The table below lists the maximum shift of a host atom and outward shift of the neighbours of 8 point defects in crystals that contain tin, calculated with r2SCAN+D3(BJ) in VASP 6.6.1.

```
crystal      crystal structure                                                       defect  max. shift of a host atom (Å)  mean outward shift of neighbours (Å)
BaSnF4                  P4/nmm                   F vacancy (next to 1 Sn), cell of 23 atoms                            0.6                                  0.57
GeSn2Se6                 P-31m                          Sn-on-Se antisite, cell of 27 atoms                            0.7                                  0.22
CdSn5O6                   Pmm2                   Sn vacancy (site 3 of 3), cell of 23 atoms                            0.3                                  0.19
Hf2Sn2Se5S3                 Pm                    S vacancy (site 3 of 3), cell of 23 atoms                            0.4                                  0.08
TiSn2Se6                  C2/m                                 Sn vacancy, cell of 26 atoms                            1.2                                  0.07
Sn4SeS7                     Cm            Se-on-Sn antisite (site 4 of 4), cell of 24 atoms                            0.0                                 -0.02
TiSnTe2S2                 P3m1                  Te vacancy (next to 3 Sn), cell of 23 atoms                            0.2                                 -0.06
HfSnTe2Se2                  Pm  Sn-on-Te antisite (next to 2 Hf and 1 Sn), cell of 24 atoms                            0.9                                 -0.14
```

No clear trend links the maximum shift of a host atom to the outward shift of the neighbours across this set. Averaged over the 5 crystals that contain selenium, the outward shift of the neighbours is 0.04 Å. The remaining crystals average 0.23 Å.